Data set: effective hole mass, band gap and mean nearest-neighbour distance of crystals that contain lead

For 11 crystals that contain lead, we report the effective hole mass, band gap and mean nearest-neighbour distance as obtained from calculations with PBEsol, run in the unnamed plane-wave code.

| crystal | hole mass (mₑ) | band gap (eV) | mean nearest-neighbour distance (Å) |
|---|---|---|---|
| SrHfTiPbO6 (Pmm2) | 0.54 | 2.401 | 2.0547 |
| SrMgMoPbO6 (I-4) | 1.31 | 2.081 | 2.0650 |
| CaWPb2O6 (I4/m) | 0.73 | 2.000 | 2.0906 |
| Ti2GePbO6 (P4/mmm) | 0.41 | 1.787 | 2.0862 |
| ZrHfTi2Pb4O12 (I4mm) | 0.51 | 1.689 | 2.0618 |
| In2Pb3O6 (I4/mmm) | 1.18 | 1.213 | 2.1831 |
| Pb2SeS (P3m1) | 0.25 | 1.071 | 2.9135 |
| Zn2Pb2SeS3 (P3m1) | 0.67 | 0.627 | 2.5084 |
| Zn4PbS5 (R3m) | 0.54 | 0.583 | 2.3652 |
| Cd4PbS5 (C2/m) | 0.46 | 0.511 | 2.6864 |
| Pb8Te4Se3S (R-3m) | 0.10 | 0.362 | 3.0720 |

In general, the band gap runs against the mean nearest-neighbour distance: where the mean nearest-neighbour distance is larger, the band gap is usually smaller. An example that runs the other way is CaWPb2O6, whose mean nearest-neighbour distance of 2.0906 Å is larger than the 2.0618 Å of ZrHfTi2Pb4O12, while its band gap, 2.000 eV, is larger than the 1.689 eV found for ZrHfTi2Pb4O12.